**Computed elastic constant C11, elastic constant C12 and elastic constant C33 for crystals of space group P-3m1**

Calculations with PET-OMat-S in UPET 0.3.1 yield the elastic constant C11, elastic constant C12 and elastic constant C33 of the 10 crystals of space group P-3m1 in the table.

| crystal | C11 (GPa) | C12 (GPa) | C33 (GPa) |
|---|---|---|---|
| Mg2CdBi2 | 44.17 | 41.8 | 54 |
| MnCo2RuGe2 | 309.67 | 138.2 | 254 |
| HfTi3AlN3 | 350.71 | 96.0 | 333 |
| Co2NiPt3 | 297.59 | 177.1 | 368 |
| NbCrRu4N6 | 444.57 | 305.4 | 361 |
| Hf4Sn2CN | 224.18 | 91.9 | 256 |
| CrAuTe2 | 86.66 | 55.4 | 83 |
| Zr2InSe3 | 79.89 | 22.7 | 29 |
| MnCo2RuSn2 | 273.61 | 114.4 | 238 |
| MnCo2RuSi2 | 362.07 | 152.7 | 317 |

No crystal in the table exceeds the elastic constant C12 of NbCrRu4N6 (305.4 GPa), and none falls below that of Zr2InSe3 (22.7 GPa). As a tendency, crystals whose elastic constant C11 is higher also have a higher elastic constant C12. The tendency does not hold for HfTi3AlN3 and Co2NiPt3: the elastic constant C11 of HfTi3AlN3 is higher (350.71 GPa against 297.59 GPa), but its elastic constant C12, 96.0 GPa, is lower than that of Co2NiPt3, 177.1 GPa. For the 4 crystals that contain ruthenium, the elastic constant C12 averages 177.7 GPa. The remaining crystals average 80.8 GPa.